Point defects in crystals that contain arsenic: calculated outward shift of the neighbours and maximum shift of a host atom

Calculated values of the outward shift of the neighbours and maximum shift of a host atom are reported for 18 point defects in crystals that contain arsenic. GPAW 26.7.0 was used throughout, with PBEsol as the method.

```
crystal,crystal structure,defect,mean outward shift of neighbours (Å),max. shift of a host atom (Å)
AlInAsP,P3m1,"Al-on-P antisite (next to 3 Al and 1 In), cell of 36 atoms",0.136,0.180
Cs2SiAs2,Ibam,"As-on-Si antisite, cell of 30 atoms",0.132,0.160
Al8BiAs7,Pmm2,"Al-on-As antisite (site 3 of 5), cell of 32 atoms",0.090,0.099
GaAlAs2,P3m1,"Al-on-As antisite (next to 3 Al and 1 Ga), −0.8% biaxial strain in the (0001) plane, cell of 36 atoms",0.068,0.124
Sr3AsBr3,Pm-3m,"As vacancy, cell of 27 atoms",0.067,0.067
AlGa6SbAs6,Cm,"Al-on-Ga antisite (site 1 of 6), cell of 28 atoms",-0.002,0.007
AlGa3In2As6,Pm,"As-on-In antisite (site 1 of 2), cell of 24 atoms",-0.019,0.101
Ga2SbAs,P3m1,"Ga-on-As antisite, cell of 36 atoms",-0.062,0.085
Ga2InAs3,Pmm2,"Ga-on-In antisite, cell of 24 atoms",-0.119,0.123
AlIn5As5P,Cm,"P-on-In antisite (site 3 of 5), cell of 24 atoms",-0.166,0.244
SrZrAs2,R-3m,"Zr-on-Sr antisite, cell of 28 atoms",-0.173,0.175
AlGaInAs3,P3m1,"As vacancy (next to 1 Al and 3 Ga), cell of 23 atoms",-0.196,0.577
In3AsP2,P3m1,"P vacancy (site 1 of 2), cell of 23 atoms",-0.217,0.726
Al5Ga3Sb4As4,P3m1,"As vacancy (site 3 of 4), cell of 47 atoms",-0.263,0.563
Al2GaBAs4,Cm,"Al vacancy (site 2 of 2), cell of 31 atoms",-0.271,0.504
AlGa2As3,Imm2,"As vacancy (next to 1 Al and 3 Ga), cell of 29 atoms",-0.281,0.393
ZnGeAs2,I-42d,"Ge vacancy, cell of 31 atoms",-0.335,0.335
Al2InSbAs2,Imm2,"As vacancy (next to 2 Al and 2 In), cell of 29 atoms",-0.399,0.925
```

The outward shift of the neighbours ranges from -0.399 Å for the As vacancy in Al2InSbAs2 to 0.136 Å for the Al-on-P antisite in AlInAsP. Crystals with a larger outward shift of the neighbours tend to have a smaller maximum shift of a host atom. Contrary to this tendency, the Al-on-P antisite in AlInAsP has a larger outward shift of the neighbours than the Ga-on-As antisite in Ga2SbAs (0.136 Å against -0.062 Å), while its maximum shift of a host atom is larger (0.180 Å against 0.085 Å).